This covers 10 crystals that contain cobalt. The mean nearest-neighbour distance, transverse speed of sound and formation energy in the table were all obtained from r2SCAN calculations in the unnamed plane-wave code.

```
crystal,structure,mean nearest-neighbour distance (Å),transverse speed of sound (km/s),formation energy (eV/atom)
Nb3V3CoRh,R3,2.496,3.37,-0.1613
Zn2CdCo6Si3,Cmmm,2.377,3.45,-0.1878
Sc2AlCo,P4/mmm,2.792,3.44,-0.4576
MnCoF6,R-3,1.842,2.97,-2.5463
CoPtSi,half-Heusler,2.366,2.70,-0.4968
LiAlCo4Se8,F-43m,2.380,2.69,-0.5645
Nb6CoRh,Pm-3,2.614,3.18,-0.1572
Ti3Co4Ag,R-3m,2.453,2.58,-0.1443
Co8BC3,C2/m,1.890,3.21,0.1747
ZnCd2Co6Si3,Cmmm,2.403,3.33,-0.1330
```

Of all the crystals listed, Zn2CdCo6Si3 has the highest transverse speed of sound and Ti3Co4Ag the lowest transverse speed of sound: 3.45 km/s and 2.58 km/s, respectively. I don't see any clear relation between the mean nearest-neighbour distance and the transverse speed of sound in this table. LiAlCo4Se8 and ZnCd2Co6Si3 are practically tied on mean nearest-neighbour distance (2.380 Å vs. 2.403 Å), while the transverse speed of sound differs clearly (2.69 km/s vs. 3.33 km/s).